Crystals that contain zirconium and their minimum direct gaps

We have now calculated the minimum direct gaps for 11 crystals that contain zirconium, using PBE in FLEUR, and the results are collected in the table. All geometries come from an earlier relaxation with PBEsol. We did not calculate the mean atomic mass. It is simply worked out from the formula.

\begin{tabular}{lrrr}
\hline
crystal & structure & mean atomic mass (u) & minimum direct gap (eV) \\
\hline
ZrTi2Pb3O9 & Cmmm & 63.5 & 2.1 \\
BaZr2PbO6 & Pmm2 & 62.3 & 3.6 \\
ZrHfO4 & I4\_1md & 55.6 & 3.9 \\
ZrHfO4 & I4\_1/a & 55.6 & 4.3 \\
ZrSnO3 & R3m & 51.6 & 2.8 \\
BaSrZr2O6 & I-42m & 50.3 & 3.6 \\
Zr3HfO8 & P4/mmm & 48.3 & 3.4 \\
Zr3HfO8 & P-4m2 & 48.3 & 4.2 \\
ZrGeO3 & cubic perovskite & 42.4 & 1.8 \\
ZrGeO4 & I4\_1/a & 38.0 & 4.1 \\
ZrTi3O8 & P-4m2 & 30.2 & 2.4 \\
\hline
\end{tabular}

We see no clear relation between the minimum direct gap and the mean atomic mass in this table. The 4 crystals that contain hafnium have a mean minimum direct gap of 4.0 eV, compared with 2.9 eV for the rest. The minimum direct gap is largest for ZrHfO4 (I4_1/a) and smallest for ZrGeO3, with values of 4.3 eV and 1.8 eV. As a caveat, this kind of calculation does not show which of these crystals can be made, and some exist only on paper.